Here 14 crystals of space group R-3 that contain oxygen are compared by their band gap and lattice parameter c, each value calculated with vdW-DF-C09 as implemented in SIESTA.

| crystal | band gap (eV) | c (Å) |
|---|---|---|
| Li2SbPO6 | 1.95 | 12.92 |
| Y2ScAlO6 | 4.38 | 13.01 |
| La2ScAlO6 | 4.30 | 13.39 |
| Li2VSbO6 | 1.57 | 13.53 |
| Li2TaSbO6 | 2.62 | 13.63 |
| Li2TaNbO6 | 2.75 | 13.68 |
| Li2NbSbO6 | 2.44 | 13.77 |
| VMnB2O6 | 0.00 | 14.33 |
| Ba2TaBiO6 | 2.50 | 14.59 |
| BaSbO3 | 0.40 | 14.59 |
| Ba2BiSbO6 | 1.60 | 14.63 |
| BaBiO3 | 0.00 | 14.86 |
| LaScB2O6 | 4.74 | 16.27 |
| CaCdC2O6 | 3.59 | 16.28 |

Consider the series Li2VSbO6 1.57 eV, Li2NbSbO6 2.44 eV, Li2TaSbO6 2.62 eV. One element is replaced by the next heavier member of its group each time, and each step raises the band gap. No clear connection between lattice parameter c and band gap can be read from these values.